The table below lists the density, volume per atom and formation energy of 19 crystals that contain oxygen, calculated with MACE-MPA-0 in MACE.

```
crystal       structure  density (g/cm³)  volume per atom (Å³)  formation energy (eV/atom)
MgZnSn4O10         Amm2              5.6                13.473                       −1.88
ZrSi3O8            Immm              4.5                 9.335                       −2.79
LaYIn2O6         P4/mmm              6.4                14.352                       −2.20
Ba3CaTa2O9        P-3m1              7.0                15.167                       −3.20
SrRuO3           I4/mcm              6.3                12.549                       −1.92
LiInSnO4         Pmc2_1              6.0                12.093                       −1.72
La2ScRuO6        P4/mmm              6.6                13.047                       −2.80
ZnAlInO4            R3m              5.5                11.635                       −2.18
Ca2HfSnO6          Pmm2              5.7                13.883                       −2.86
Na6AgAuO4          Cmmm              3.8                18.575                       −1.16
Ca2TaInO6        P4/mmm              5.7                13.762                       −2.65
BaPd4O8            R-3m              5.4                16.225                       −0.93
TiGeSn2O8           R3m              2.5                26.504                       −1.91
K4Bi2O5            Amm2              4.3                23.018                       −1.39
SiCO4             P-6m2              2.1                13.544                       −1.80
CdGe2SnO7            C2              5.5                13.392                       −1.72
TiNbSiGeO8        I-4m2              4.7                10.861                       −2.54
LaLuO3             P3m1              8.2                14.674                       −3.62
Zr3Ti2Pb5O15        R3m              7.6                14.390                       −2.53
```

In terms of volume per atom, the extremes are TiGeSn2O8 (26.504 Å³) and ZrSi3O8 (9.335 Å³). No clear trend links the volume per atom to the formation energy across this set. The mean volume per atom is 11.247 Å³ among the 3 crystals that contain silicon and 15.421 Å³ among the rest.